**Computed volume per atom and density for a set of crystals of space group P6_3/mmc that contain indium**

The table below lists the volume per atom and density of 8 crystals of space group P6_3/mmc that contain indium, calculated with SCAN in VASP. The mean atomic mass column is taken from the formula rather than from the calculations.

```
crystal  volume per atom (Å³)  mean atomic mass (u)  density (g/cm³)
InHgO2                   15.9                 86.85              9.1
ZrInNi2                  15.7                 80.86              8.6
InSiPb                   24.3                116.70              8.0
In                       25.9                114.82              7.4
InCuO2                   13.7                 52.59              6.4
NaInO2                   15.2                 42.45              4.6
InI                      53.0                120.86              3.8
Mg3In                    21.9                 46.93              3.6
```

The volume per atom and the mean atomic mass broadly move together: crystals with a larger volume per atom mostly show a higher mean atomic mass. Compare Mg3In with ZrInNi2: the former has the larger volume per atom, at 21.9 Å³ against 15.7 Å³, but its mean atomic mass of 46.93 u is lower than the 80.86 u of ZrInNi2.